Volume per atom, density and formation energy for a set of crystals that contain oxygen

We calculate the volume per atom, density and formation energy of 9 crystals that contain oxygen. We use SevenNet-0 and run the calculations in SevenNet. The table below shows the results.

| crystal | structure | volume per atom (Å³) | density (g/cm³) | formation energy (eV/atom) |
|---|---|---|---|---|
| BaSrSnPbO6 | Pmm2 | 15.3 | 7.04 | -1.95 |
| BaZrAl2O6 | I-42m | 11.1 | 5.68 | -2.91 |
| Ba2CaSn3O9 | P-3m1 | 14.3 | 6.32 | -2.19 |
| GeSnO4 | P2_12_12 | 10.9 | 6.47 | -1.61 |
| HfNbSi2O8 | I-4 | 9.8 | 6.40 | -2.82 |
| LiAuO2 | C2/c | 13.7 | 7.15 | -0.87 |
| Sn6O | P-31c | 23.5 | 7.35 | -0.19 |
| ZrSnPb2O6 | I4/m | 14.3 | 8.37 | -1.96 |
| CdSnO2 | Pmn2_1 | 16.2 | 6.73 | -1.04 |

- The table shows a trend. The density is usually higher in crystals whose formation energy is higher.
- An exception is CdSnO2 against ZrSnPb2O6. Its formation energy is higher (-1.04 eV/atom against -1.96 eV/atom), yet its density is lower (6.73 g/cm³ against 8.37 g/cm³).
- Group the crystals. Those that contain barium (3 of them) average 6.35 g/cm³ in density. The remaining ones average 7.08 g/cm³.